## Crystals of space group P-6 and their calculated density and mean nearest-neighbour distance

The density and mean nearest-neighbour distance of 13 crystals of space group P-6, calculated at the PET-MAD-S 1.6 level with UPET 0.3.1, are listed in the table. Mean atomic masses were obtained from the formulae rather than from the calculations. Calculations of this kind do not indicate whether all of the listed crystals can be prepared, and some have been proposed only in theory.

```
crystal       density (g/cm³)  mean atomic mass (u)  mean nearest-neighbour distance (Å)
Ge3Sn3P6N2                4.0                 56.28                                2.136
CaMgCuS3                  3.0                 37.35                                2.378
Y3Ag3Si2Pb                7.3                 94.86                                2.825
Hf3Rh3SiGe2              11.7                113.06                                2.562
Zr3Si3N8                  4.1                 33.57                                1.831
ZnW6SiSe6                10.4                119.31                                2.659
V3B3N8                    3.7                 21.24                                1.640
TaVN2                    10.3                 64.98                                1.974
Hf3Si3N8                  6.5                 52.27                                1.824
LaYBr3Cl3                 4.3                 71.73                                2.946
Ca6Ag6SbAsP4              5.3                 67.13                                2.800
La2I3Br3                  5.3                112.28                                3.210
GaPt6SiGe                16.4                148.99                                2.480
```

The highest density is found for GaPt6SiGe (16.4 g/cm³), the lowest for CaMgCuS3 (3.0 g/cm³). A higher density is generally accompanied by a higher mean atomic mass, although the trend is not strict. An exception is provided by TaVN2 and La2I3Br3: TaVN2 has the higher density (10.3 g/cm³ against 5.3 g/cm³), yet its mean atomic mass is lower (64.98 u against 112.28 u). Although the atoms of La2I3Br3 are heavier than those of TaVN2, a lower density is obtained for La2I3Br3, because they take up more room (35.318 Å³ against 10.511 Å³ per atom). The trend is also broken by Hf3Si3N8 and LaYBr3Cl3, since the density of Hf3Si3N8 (6.5 g/cm³) is higher than that of LaYBr3Cl3 (4.3 g/cm³), while the mean atomic mass of Hf3Si3N8 (52.27 u) is lower than that of LaYBr3Cl3 (71.73 u). The volume per atom of LaYBr3Cl3, 27.407 Å³, exceeds that of Hf3Si3N8, 13.398 Å³, and this is why LaYBr3Cl3 is the less dense crystal even though its atoms are heavier. ZnW6SiSe6 and TaVN2 have nearly the same density (10.4 g/cm³ and 10.3 g/cm³) but clearly different mean atomic masses (119.31 u and 64.98 u).